**Crystals of space group P2/m that contain oxygen: minimum direct gap, formation energy and effective electron mass**

With VASP 6.6.1, the minimum direct gap, formation energy and effective electron mass were computed at the r2SCAN level for 17 crystals of space group P2/m that contain oxygen, which are collected in the following table.

```
crystal     minimum direct gap (eV)  formation energy (eV/atom)  electron mass (mₑ)
PtSnO4                         0.49                      -1.242                 0.6
Bi4S3O3                        0.84                      -0.598                 0.3
GaInCu2O4                      0.94                      -1.412                 0.5
Y4S3O3                         1.21                      -2.906                 0.5
Cd4SiSnO8                      1.30                      -1.702                 0.2
Mg2ZnCd3O6                     1.31                      -1.770                 0.2
Cd4SiGeO8                      1.38                      -1.704                 0.2
AlInCu2O4                      1.51                      -1.776                 0.6
HfCd4SnO8                      1.53                      -1.965                 0.2
MgZn4CdO6                      1.65                      -1.708                 0.2
WTeO6                          1.69                      -1.615                 0.5
ScInCu2O4                      1.72                      -1.967                 0.6
HfCd4SiO8                      1.82                      -2.102                 0.2
SiSn3O8                        2.21                      -2.055                 0.3
Mg4GeSnO8                      3.93                      -2.521                 0.3
Mg4ZrSnO8                      4.28                      -2.880                 0.5
Mg4HfSnO8                      4.34                      -2.922                 0.4
```

The highest formation energy in the table is found for Bi4S3O3 (-0.598 eV/atom), the lowest for Mg4HfSnO8 (-2.922 eV/atom). A tendency is seen for the minimum direct gap to be smaller where the formation energy is higher.

One deviation is found for WTeO6 and Y4S3O3. The formation energy is -1.615 eV/atom for WTeO6 and -2.906 eV/atom for Y4S3O3, while the minimum direct gap is 1.69 eV and 1.21 eV, so the minimum direct gap of WTeO6 is larger despite its higher formation energy. Of the crystals listed, 5 contain magnesium. Their mean formation energy is -2.360 eV/atom, against -1.754 eV/atom for the remaining entries.